For this exercise, the band gaps of 19 crystals with the wurtzite structure were calculated with B3LYP, using PySCF 2.15.1, and collected in the table below. The calculations started from structures that had been relaxed with PBEsol. The mean atomic mass needed no calculation of the kind described above, since it followed from the formula alone.

| crystal | mean atomic mass (u) | band gap (eV) |
|---|---|---|
| CuCl | 49.5 | 2.11 |
| SiSn | 73.4 | 1.35 |
| InN | 64.4 | 1.00 |
| ZnO | 40.7 | 2.57 |
| InP | 72.9 | 1.79 |
| GaAs | 72.3 | 1.46 |
| GaP | 50.3 | 2.58 |
| GaSb | 95.7 | 0.95 |
| GaN | 41.9 | 3.45 |
| ZnSe | 72.2 | 2.72 |
| SiGe | 50.4 | 1.68 |
| HgTe | 164.1 | 0.50 |
| CdO | 64.2 | 1.24 |
| GeC | 42.3 | 4.05 |
| ZnTe | 96.5 | 2.66 |
| AlN | 20.5 | 6.24 |
| InSb | 118.3 | 0.41 |
| BP | 20.9 | 2.55 |
| ZnS | 48.7 | 3.73 |

The band gap was largest for AlN and smallest for InSb, with values of 6.24 eV and 0.41 eV. The table showed a tendency for the mean atomic mass to be lower in crystals whose band gap was larger. Comparing ZnTe with CdO gave a counterexample. The band gap of ZnTe, 2.66 eV, was larger than that of CdO, 1.24 eV, whereas its mean atomic mass, 96.5 u, was higher than the 64.2 u found for CdO. We also recorded an exception for ZnSe against CuCl. With band gap values of 2.72 eV and 2.11 eV, ZnSe was the one with the larger band gap, but its mean atomic mass (72.2 u) was higher than that of CuCl (49.5 u). The values AlN 6.24 eV, GaN 3.45 eV, InN 1.00 eV showed the band gap falling at each step as one element was taken further down its group. Taking only the 3 crystals that contain nitrogen, we obtained a mean band gap of 3.56 eV, compared with 2.02 eV for all others.